Films that contain phosphorus: band gap and electron affinity

This brief covers 16 films that contain phosphorus. The band gap and electron affinity in the table come from my PBE calculations in CP2K 2026.2. The crystal structures were relaxed beforehand with PBEsol.

```
crystal            crystal structure                     film  band gap (eV)  electron affinity (eV)
B2PN(11-20)                      R3m                    7.2 Å          0.193                     4.8
Al2AsP(11-20)                    R3m                    5.9 Å          0.313                     5.2
AlIn2SbP2(010)                  Imm2                   10.6 Å          0.392                     4.2
In3SbAsP(11-20)                 P3m1                    6.5 Å          0.416                     4.5
BP(10-10)                   wurtzite                   11.0 Å          0.554                     4.4
BaNaP(10-10)                   P-62m                   20.4 Å          0.581                     1.7
InBP2(11-20)                     R3m                    7.3 Å          0.610                     4.4
Al2GaAs2P(100)                  Imm2                    9.9 Å          0.778                     4.5
Al4GaSb2P3(11-20)                R3m                    8.1 Å          0.871                     4.3
Al4AsP3(010)                      Cm                    9.8 Å          0.928                     4.7
Ga2AsP(010)                       Cm                   11.7 Å          1.269                     3.9
AlGaInP3(11-20)                 P3m1                    7.9 Å          1.369                     4.1
Al3Ga2P4N(010)                    Cm                    7.4 Å          1.502                     4.1
GaP(110)                 zinc blende                    3.9 Å          1.856                     3.8
Al5As3P2(010)                     Cm                    4.0 Å          2.059                     3.7
Na3PSeS3(001)                      –  14 Å, Se at the surface          2.179                     3.6
```

Crystals with a larger band gap mostly have a smaller electron affinity, though not in every case. I note an exception in Al4AsP3(010) and AlIn2SbP2(010). The band gap is 0.928 eV for Al4AsP3(010) and 0.392 eV for AlIn2SbP2(010), and the electron affinity is 4.7 eV and 4.2 eV, so the electron affinity of Al4AsP3(010) is larger. Al2AsP(11-20) has the largest electron affinity here (5.2 eV), while BaNaP(10-10) has the smallest (1.7 eV).